## Computed distance to the site's neighbours and substitution energy for aluminium-doped crystals

Values for distance to the site's neighbours and substitution energy of 8 aluminium-doped crystals come from r2SCAN calculations run in the unnamed plane-wave code.

| crystal | crystal structure | defect | mean distance to neighbours (Å) | substitution energy (eV) |
|---|---|---|---|---|
| GaIn | CsCl type | Al-doped, cell of 32 atoms | 3.059 | 0.29 |
| Ta2W2Si7Ge | Cm | Al-doped, cell of 48 atoms | 2.671 | −0.14 |
| ScZrAgSe4 | Imma | Al-doped, cell of 28 atoms | 2.589 | 2.86 |
| Ni4Si3Ge | R3 | Al-doped, cell of 32 atoms | 2.451 | −1.72 |
| RuWSi | P-62m | Al-doped, cell of 27 atoms | 2.412 | 0.95 |
| Ti4Co7Ge6 | Im-3m | Al-doped, cell of 34 atoms | 2.410 | −0.07 |
| ScN | zinc blende | Al-doped, cell of 32 atoms | 1.948 | 1.09 |
| InGaZnO4 | R3m | Al-doped, cell of 49 atoms | 1.813 | −2.96 |

The highest substitution energy belongs to Al-doped ScZrAgSe4 (2.86 eV) and the lowest to Al-doped InGaZnO4 (−2.96 eV). Sorting by the distance to the site's neighbours does not sort the substitution energy in any clear way. All defects are in the neutral state, with energies referenced to the pure elements as the source and sink of atoms.